We calculated the change in volume per atom and distance to the site's neighbours of 13 point defects in crystals that contain oxygen with rigid-ion Morse. The calculations were run in LAMMPS, and the results are collected in the table below.

| crystal | crystal structure | defect | change in volume (%) | mean distance to neighbours (Å) |
|---|---|---|---|---|
| BaO | NiAs type | Ca-doped, cell of 36 atoms | -2.112 | 2.5818 |
| Sc2O3 | R-3c | Al-doped, cell of 40 atoms | -1.662 | 2.0218 |
| ZrGeO4 | I4_1/a | 25% Si | -1.302 | 1.6493 |
| BaZrO3 | cubic perovskite | Sr-doped, cell of 40 atoms | -0.374 | 2.9463 |
| Cr2CoO4 | spinel | Mg-doped, cell of 28 atoms | 0.056 | 1.9786 |
| AlCuO2 | R-3m | Li-doped, cell of 28 atoms | 0.134 | 1.8599 |
| ZnO | zinc blende | Co-doped, cell of 32 atoms | 0.201 | 1.9803 |
| Zn3CoO4 | Pm | Mg-doped, cell of 32 atoms | 0.229 | 1.9862 |
| Al2O3 | R-3c | Fe-doped, cell of 40 atoms | 0.819 | 1.9774 |
| SrCaTi2O6 | I-42m | Ba-doped, cell of 40 atoms | 0.969 | 2.7846 |
| SrO | rock salt | Ba-doped, cell of 32 atoms | 1.384 | 2.6579 |
| Sr2TiO4 | I4/mmm | Zr-doped, cell of 35 atoms | 2.768 | 2.0673 |
| ZnSiO3 | R-3 | 25% Sn | 6.501 | 2.0017 |

Knowing the distance to the site's neighbours of a crystal here tells one little about its change in volume per atom. The 3 crystals that contain zinc have a mean change in volume per atom of 2.310 %. For the others the mean is 0.068 %. Although the distance to the site's neighbours of Mg-doped Cr2CoO4 (1.9786 Å) is close to that of ZnSiO3 with 25% Sn (2.0017 Å), their changes in volume per atom are well apart, at 0.056 % and 6.501 %. Of the crystals listed, ZnSiO3 with 25% Sn has the largest change in volume per atom, at 6.501 %, and Ca-doped BaO has the smallest change in volume per atom, at -2.112 %.